Listed below are 9 films that contain cadmium with their minimum direct gap, ionisation energy and electron affinity, all calculated in GPAW 26.7.0 with HSE06@PBE. The crystal structures were relaxed with PBE beforehand.

| crystal | crystal structure | film | minimum direct gap (eV) | ionisation energy (eV) | electron affinity (eV) |
|---|---|---|---|---|---|
| Zn6Cd2SeS7(11-20) | – | 8 Å, Se at the surface | 3.24 | 6.87 | 3.626 |
| ZnCdHg2S4(010) | Cm | 4.1 Å | 2.59 | 6.50 | 3.910 |
| Zn2CdSeS2(100) | Imm2 | 6.0 Å | 2.84 | 6.52 | 3.679 |
| CdPbSeS(11-20) | R3m | 6.2 Å | 2.81 | 5.70 | 2.966 |
| ZnCd2Se2S(010) | Cm | 8.4 Å | 2.43 | 6.47 | 4.042 |
| CdS(11-20) | wurtzite | 12.6 Å | 2.46 | 6.73 | 4.267 |
| Cd5SeS4(11-20) | R3m | 6.3 Å | 2.51 | 6.48 | 3.978 |
| ZnCd2Se3(100) | I-4m2 | 8.5 Å | 2.19 | 6.27 | 4.077 |
| ZnCdTeSe(11-20) | P3m1 | 8.7 Å | 2.33 | 6.11 | 3.781 |

The electron affinity ranges from 2.966 eV for CdPbSeS(11-20) to 4.267 eV for CdS(11-20). Where the electron affinity is larger, the minimum direct gap is usually smaller. CdS(11-20) has a larger electron affinity than ZnCdTeSe(11-20) (4.267 eV against 3.781 eV). Its minimum direct gap, at 2.46 eV, is nevertheless larger than the 2.33 eV of ZnCdTeSe(11-20).